# Table of volume per atom, density, lattice parameter c and formation energy for crystals of space group P6mm

All values in the following table come from PBEsol calculations in VASP and give the volume per atom, density, lattice parameter c and formation energy of 8 crystals of space group P6mm.

```json
[
  {"crystal": "ZrCo6SiGe5", "volume per atom (Å³)": 12.60, "density (g/cm³)": 8.5, "c (Å)": 7.67, "formation energy (eV/atom)": -0.45},
  {"crystal": "BaW6O18", "volume per atom (Å³)": 14.52, "density (g/cm³)": 7.0, "c (Å)": 7.62, "formation energy (eV/atom)": -2.34},
  {"crystal": "Ni2HgSn", "volume per atom (Å³)": 16.84, "density (g/cm³)": 10.8, "c (Å)": 8.61, "formation energy (eV/atom)": -0.13},
  {"crystal": "TiCo6SiGe5", "volume per atom (Å³)": 12.30, "density (g/cm³)": 8.2, "c (Å)": 7.62, "formation energy (eV/atom)": -0.41},
  {"crystal": "TlW6O18", "volume per atom (Å³)": 14.51, "density (g/cm³)": 7.3, "c (Å)": 7.62, "formation energy (eV/atom)": -2.16},
  {"crystal": "VCo6Si3Ge3", "volume per atom (Å³)": 11.79, "density (g/cm³)": 7.7, "c (Å)": 7.50, "formation energy (eV/atom)": -0.42},
  {"crystal": "HfCo6SiGe5", "volume per atom (Å³)": 12.53, "density (g/cm³)": 9.4, "c (Å)": 7.67, "formation energy (eV/atom)": -0.43},
  {"crystal": "NbCo6Si3Ge3", "volume per atom (Å³)": 12.00, "density (g/cm³)": 8.0, "c (Å)": 7.55, "formation energy (eV/atom)": -0.47}
]
```

The density and the formation energy broadly move together here, with a higher density typically paired with a higher formation energy. ZrCo6SiGe5 and VCo6Si3Ge3 break the pattern: ZrCo6SiGe5 has the higher density of the two (8.5 g/cm³ versus 7.7 g/cm³), and still its formation energy (-0.45 eV/atom) is lower than that of VCo6Si3Ge3 (-0.42 eV/atom). Of all the crystals in the table, Ni2HgSn has the highest density at 10.8 g/cm³, while BaW6O18 has the lowest at 7.0 g/cm³.